For 20 films with (110) faces, the surface energy and mean nearest-neighbour distance were calculated with PET-OMat-S using UPET 0.3.1. The results are given in the table.

| crystal | crystal structure | film | surface energy (J/m²) | mean nearest-neighbour distance (Å) |
|---|---|---|---|---|
| TiMoN(110) | Imma | 5.9 Å | 2.44 | 1.9800 |
| TaC(110) | zinc blende | 5.1 Å | 1.95 | 2.0319 |
| ScN(110) | zinc blende | 8.6 Å | 1.51 | 2.0656 |
| ZrNbCN(110) | P4/mmm | 9.1 Å | 1.06 | 2.2021 |
| IrGeP(110) | Pmn2_1 | 10.1 Å | 1.08 | 2.3397 |
| MnFeNi2(110) | P4mm | 3.5 Å | 2.27 | 2.4087 |
| CrCo2(110) | I4/mmm | 10.4 Å | 2.77 | 2.4243 |
| FeNi(110) | P4/mmm | 8.9 Å | 2.48 | 2.4807 |
| Ni2AuIr(110) | Pmmm | 8.7 Å | 1.58 | 2.5409 |
| TaAlCu2(110) | P4/mmm | 8.1 Å | 1.78 | 2.5437 |
| Li3As(110) | Fm-3m | 10.8 Å | 0.67 | 2.5576 |
| TiTaSi2Ge2(110) | F222 | 4.2 Å | 1.20 | 2.5981 |
| Al2CuAg(110) | P4mm | 4.0 Å | 1.01 | 2.6374 |
| MgZnTe2(110) | Pmc2_1 | 7.8 Å | 0.23 | 2.6517 |
| MnAu4(110) | I4/m | 4.5 Å | 0.95 | 2.7318 |
| PtSn4(110) | Ccce | 11.2 Å | 0.52 | 2.7467 |
| CdTe(110) | zinc blende | 7.0 Å | 0.21 | 2.8194 |
| Mg2ZnAg(110) | Heusler | 14.1 Å | 0.69 | 2.8467 |
| YInAg(110) | I4mm | 9.9 Å | 0.66 | 2.9987 |
| NaBi(110) | P4/mmm | 14.4 Å | 0.20 | 3.2970 |

For most pairs of crystals in the table, the one with the higher surface energy has the smaller mean nearest-neighbour distance. FeNi(110) and ScN(110) do not follow this trend. FeNi(110) has the higher surface energy (2.48 J/m² against 1.51 J/m²), but its mean nearest-neighbour distance is larger (2.4807 Å against 2.0656 Å). Among the listed crystals, the mean nearest-neighbour distance is largest for NaBi(110) (3.2970 Å) and smallest for TiMoN(110) (1.9800 Å).